This brief covers 13 crystals that contain tin. The formation energy, density and volume per atom in the table come from my rev-vdW-DF2 calculations in VASP 6.6.1.

```
crystal,structure,formation energy (eV/atom),density (g/cm³),volume per atom (Å³)
Ge3SnO6,R3,-1.559,4.899,14.7
CaCuSnO3,P4mm,-1.642,5.008,14.9
ZnSn2F6,Immm,-2.296,5.122,15.0
TaSn2BiO6,Pmm2,-1.825,7.250,16.6
Mg2CdSn5O8,Pm,-1.647,5.218,17.6
TaW2SnS8,P3m1,-0.767,6.627,19.3
MoSnSe4,P-6m2,-0.282,6.394,23.0
CdSn3S4,P4mm,-0.412,4.991,24.8
Sn4TeSe3S4,Pm,-0.379,5.269,25.4
SiSnTe2F2,Pmn2_1,-1.217,4.551,26.8
Sn4Te5S3,Pm,-0.215,5.909,28.3
SnPb4Se4S,I4mm,-0.565,7.574,28.4
CdSnTeSe,P-6m2,-0.227,4.962,36.6
```

I find the highest density for SnPb4Se4S (7.574 g/cm³) and the lowest for SiSnTe2F2 (4.551 g/cm³). Across this table, knowing the volume per atom says little about the density. I compute density as mean atomic mass over volume per atom, in u per Å³, and convert to g/cm³ with a factor of 1.6605. The volume per atom hardly differs between Sn4Te5S3 (28.3 Å³) and SnPb4Se4S (28.4 Å³), while the density does, at 5.909 g/cm³ against 7.574 g/cm³. These calculations do not show whether every one of these crystals can be made, and some exist only on paper.